# Computed maximum atomic spin moment, work function, surface energy and density of states near the Fermi level of films that contain palladium

Below are 8 films that contain palladium. For each one, the table shows the maximum atomic spin moment, work function, surface energy and density of states near the Fermi level that come out of our PBEsol calculations in SIESTA.

```
crystal        crystal structure    film  max. spin moment of an atom (μB)  work function (eV)  surface energy (J/m²)  DOS within 0.2 eV of the Fermi level (states/eV per atom)
Ni4Pd(001)                  C2/m   5.3 Å                               0.8                4.20                  3.252                                                        1.9
Ni3Pd2(100)                 C2/m   3.7 Å                               0.9                4.82                  2.494                                                        1.8
CoPdO2(11-20)               R-3m   5.6 Å                               1.5                4.55                  1.792                                                        0.7
CoPd(11-20)              WC type   6.6 Å                               2.0                4.43                  2.351                                                        1.3
FeCoPd(110)                 I4mm   9.7 Å                               3.1                4.53                  2.426                                                        1.1
FePd(10-10)                 R-3m   4.6 Å                               3.2                4.50                  2.139                                                        0.8
FePd3(111)            Cu3Au type   6.6 Å                               3.4                5.02                  1.919                                                        0.9
MnPd(110)              CsCl type  17.4 Å                               4.3                4.39                  1.734                                                        0.5
```

Ni4Pd(001) has the highest surface energy in the table, 3.252 J/m², and MnPd(110) has the lowest, 1.734 J/m². The table shows a clear tendency. Crystals whose density of states near the Fermi level is higher mostly have a surface energy that is higher too. CoPd(11-20) breaks this: its density of states near the Fermi level is 1.3 states/eV per atom against 1.1 states/eV per atom for FeCoPd(110), so it has the higher density of states near the Fermi level, yet its surface energy of 2.351 J/m² is lower than the 2.426 J/m² of FeCoPd(110).